Table of bulk modulus, volume per atom, density and formation energy for crystals that contain platinum

For 7 crystals that contain platinum we calculated bulk modulus, volume per atom, density and formation energy with SevenNet-l3i5, using SevenNet 0.13.0, and collected the results in the table.

| crystal | structure | bulk modulus (GPa) | volume per atom (Å³) | density (g/cm³) | formation energy (eV/atom) |
|---|---|---|---|---|---|
| LuZrPt4 | C2/m | 168.18 | 18.2 | 15.892 | -1.08 |
| DyLuPt2Bi2 | P-4m2 | 88.40 | 25.2 | 12.601 | -1.02 |
| LuZrAu2Pt2 | Cm | 142.41 | 19.1 | 15.220 | -0.97 |
| PdPtSi2 | P2_1/m | 146.54 | 15.3 | 9.688 | -0.61 |
| PtIrSiGe | Pm | 162.67 | 15.8 | 12.856 | -0.56 |
| Ni3PtSiGe3 | Pm | 147.44 | 14.1 | 9.114 | -0.41 |
| CoNiPt4 | P4/mmm | 217.22 | 13.8 | 18.011 | -0.07 |

CoNiPt4 tops the table in bulk modulus with 217.22 GPa, while DyLuPt2Bi2 comes last with 88.40 GPa. There is a tendency for the bulk modulus to be lower in crystals whose volume per atom is larger. LuZrPt4 and PdPtSi2 go against this. The volume per atom is 18.2 Å³ for LuZrPt4 and 15.3 Å³ for PdPtSi2, while the bulk modulus is 168.18 GPa for LuZrPt4 and 146.54 GPa for PdPtSi2, so LuZrPt4 has the higher bulk modulus despite its larger volume per atom. The 3 crystals that contain lutetium have a mean bulk modulus of 133.00 GPa. The others average 168.47 GPa.

These results do not show that each crystal can be made. Some of them exist only on paper.